**Table of volume per atom, Fermi velocity and maximum zone-centre phonon frequency without LO shift for crystals of two elements**

Volume per atom, Fermi velocity and maximum zone-centre phonon frequency without LO shift of 6 crystals of two elements, from PBE calculations in the unnamed plane-wave code.

| crystal | structure | volume per atom (Å³) | mean Fermi velocity (×10⁵ m/s) | max. phonon at Γ, no LO shift (cm⁻¹) |
|---|---|---|---|---|
| Hf2Cu | I4/mmm | 18.875 | 3.8 | 156.0 |
| CuAu | P4/mmm | 15.003 | 11.1 | 185.4 |
| MgZn | Pmma | 17.991 | 9.8 | 261.1 |
| Mn2Ni | I4/mmm | 10.930 | 2.6 | 287.6 |
| TaC | P6_3/mmc | 13.181 | 6.1 | 694.1 |
| TiH2 | fluorite | 7.209 | 1.9 | 1283.0 |

Where volume per atom is larger, maximum zone-centre phonon frequency without LO shift is mostly lower. MgZn and CuAu go against this. MgZn has the larger volume per atom (17.991 Å³ against 15.003 Å³) but a higher maximum zone-centre phonon frequency without LO shift (261.1 cm⁻¹ against 185.4 cm⁻¹). Hf2Cu tops the table in volume per atom with 18.875 Å³, and TiH2 comes last with 7.209 Å³.